## Calculated volume per atom and density of crystals of space group P-6m2

The values in this table are calculated volume per atom and density for 12 crystals of space group P-6m2, obtained with MACE-MPA-0 as implemented in MACE. No calculation is needed for the mean atomic mass, which follows from the formula.

| crystal | mean atomic mass (u) | volume per atom (Å³) | density (g/cm³) |
|---|---|---|---|
| Ba2Zr2Te3Se3 | 107.68 | 32.32 | 5.5 |
| GeSnO4 | 42.56 | 25.48 | 2.8 |
| Ag3BrCl2 | 79.07 | 23.33 | 5.6 |
| NaMg14Ta | 34.01 | 22.47 | 2.5 |
| Ti12GaIn2Sn | 62.03 | 17.63 | 5.8 |
| GaInBi2O6 | 69.85 | 14.73 | 7.9 |
| Cu3Ge | 65.82 | 13.41 | 8.2 |
| Al5Ni4Cu | 43.32 | 12.62 | 5.7 |
| AlW6SiC4 | 100.51 | 12.00 | 13.9 |
| Zr3MoN4 | 53.21 | 11.79 | 7.5 |
| Co3Cu | 60.09 | 11.19 | 8.9 |
| TaNb3N4 | 64.46 | 10.85 | 9.9 |

Where the volume per atom is larger, the density is mostly lower. Ba2Zr2Te3Se3 departs from this pattern relative to NaMg14Ta. Its volume per atom is larger, 32.32 Å³ against 22.47 Å³, while its density is higher, 5.5 g/cm³ against 2.5 g/cm³. Although its atoms take up more room, Ba2Zr2Te3Se3 is denser than NaMg14Ta. The reason is the mean atomic mass: 107.68 u for Ba2Zr2Te3Se3 against 34.01 u for NaMg14Ta. Density is mean atomic mass over volume per atom, and here the mass outweighs the volume.